Listed below are 11 crystals that contain platinum together with their density and volume per atom. These values were obtained from HSEsol+SOC calculations in the unnamed plane-wave code. The mean atomic mass listed in the table is obtained from the formula and not from the calculations.

| crystal | structure | mean atomic mass (u) | density (g/cm³) | volume per atom (Å³) |
|---|---|---|---|---|
| AgPt | P4/mmm | 151.5 | 16.09 | 15.64 |
| AgPt | P4/nmm | 151.5 | 16.09 | 15.64 |
| TiPtSiGe | Pmn2_1 | 85.9 | 9.20 | 15.50 |
| InPt7 | Fm-3m | 185.0 | 20.18 | 15.23 |
| PdPtSiGe | Pmn2_1 | 100.6 | 11.05 | 15.10 |
| Ta2Al3Pt | P6_3/mmc | 106.3 | 11.71 | 15.08 |
| AlPt3 | I4/mcm | 153.1 | 17.79 | 14.28 |
| NiPtSiGe | Pmn2_1 | 88.6 | 10.66 | 13.81 |
| VPdPt | Pmmn | 117.5 | 14.18 | 13.75 |
| Al2CuPt3 | P4/mmm | 117.1 | 14.23 | 13.67 |
| CoPtSiGe | Pmn2_1 | 88.7 | 10.92 | 13.48 |

The density ranges from 9.20 g/cm³ for TiPtSiGe to 20.18 g/cm³ for InPt7. As a rule, though not without exceptions, the crystals with the higher mean atomic mass are also those with the higher density.

One exception is VPdPt, compared with Al2CuPt3. Although the mean atomic mass of VPdPt is higher (117.5 u against 117.1 u), its density (14.18 g/cm³) is lower than that of Al2CuPt3 (14.23 g/cm³). Density equals the mean atomic mass divided by the volume per atom. With the mass in u and the volume in Å³, the quotient is multiplied by 1.6605 to obtain g/cm³. For the 4 crystals in the table that contain germanium, the mean density amounts to 10.46 g/cm³. The remaining crystals average 15.75 g/cm³.